## Point defects in crystals that contain copper: calculated maximum atomic spin moment and maximum gap near the Fermi level

The following values of maximum atomic spin moment and maximum gap near the Fermi level were obtained from r2SCAN calculations in VASP for 11 point defects in crystals that contain copper.

```
crystal     crystal structure                                      defect  max. spin moment of an atom (μB)  max. gap near the Fermi level (eV)
Li2CuWMoO8                 P1  Li vacancy (site 2 of 2), cell of 25 atoms                             0.894                               1.310
CuPbAsO4                  P-1            O interstitial, cell of 29 atoms                             0.576                               1.264
MgCu2SiS4              Pmn2_1                  Cl-doped, cell of 32 atoms                             0.271                               1.118
Cu2WS4                      –                             6.25% As, sheet                             0.240                               1.110
AlCuO2               P6_3/mmc                  Br-doped, cell of 32 atoms                             0.209                               1.001
GaCuW2O8                   P2                                     6.25% N                             0.454                               0.887
Cu2AgPS4               Pmn2_1                  Sb-doped, cell of 32 atoms                             0.192                               0.748
CuPN2                   I-42d                  Fe-doped, cell of 32 atoms                             3.484                               0.732
ZnCu2SiSe4             Pmn2_1                  Sb-doped, cell of 32 atoms                             0.124                               0.603
CrCuS2                    R3m          S-on-Cu antisite, cell of 28 atoms                             3.066                               0.534
Cr4AlCuSe8              F-43m            C interstitial, cell of 29 atoms                             3.162                               0.365
```

The largest maximum atomic spin moment in the table belongs to Fe-doped CuPN2, at 3.484 μB, and the smallest to Sb-doped ZnCu2SiSe4, at 0.124 μB. Knowing the maximum gap near the Fermi level of a crystal in this table gives no clear indication of its maximum atomic spin moment.